The table lists change in volume per atom, maximum gap near the Fermi level and distance to the site's neighbours for 12 point defects in crystals that contain germanium. All values were calculated with r2SCAN in VASP 6.6.1.

| crystal | crystal structure | defect | change in volume (%) | max. gap near the Fermi level (eV) | mean distance to neighbours (Å) |
|---|---|---|---|---|---|
| Mg2SiGeN4 | P2_1 | Bi-doped, cell of 32 atoms | 4.20 | 1.18 | 2.4513 |
| SiGe3O8 | P2/m | 6.25% F | 3.90 | 2.30 | 2.0263 |
| ZnGeN2 | R-3m | In-doped, cell of 28 atoms | 3.46 | 1.03 | 2.2562 |
| SiGe3C4 | Cm | 16.7% Sb | 2.19 | 2.39 | 2.1309 |
| Si9Ge | R3m | Bi-doped, cell of 40 atoms | 1.48 | 0.44 | 2.6199 |
| Si2GeC | I-42d | Sb-doped, cell of 32 atoms | 1.36 | 0.46 | 2.5177 |
| SiGe | I-4m2 | 16.7% As | 0.25 | 0.65 | 2.4690 |
| Ge2Sn2Te3Se | Cm | 8.33% Br | 0.23 | 0.49 | 3.2333 |
| Si7Ge | Pm | 3.57% P | −0.60 | 0.43 | 2.3453 |
| Mg4Si2GeSnN8 | P1 | B-doped, cell of 32 atoms | −1.75 | 2.61 | 1.6187 |
| Ge2SiN4 | R3m | B-doped, cell of 28 atoms | −1.90 | 2.59 | 1.7315 |
| Si3GeO8 | C2 | B-doped, cell of 24 atoms | −5.82 | 5.03 | 1.4531 |

As a rule, the entries with a larger maximum gap near the Fermi level are those with a smaller distance to the site's neighbours. Compare Ge2Sn2Te3Se with 8.33% Br with Si7Ge with 3.57% P. Ge2Sn2Te3Se with 8.33% Br has the larger maximum gap near the Fermi level, 0.49 eV against 0.43 eV, and still its distance to the site's neighbours of 3.2333 Å is larger than the 2.3453 Å of Si7Ge with 3.57% P. At the top of the range in maximum gap near the Fermi level stands B-doped Si3GeO8 with 5.03 eV. At the bottom stands Si7Ge with 3.57% P with 0.43 eV.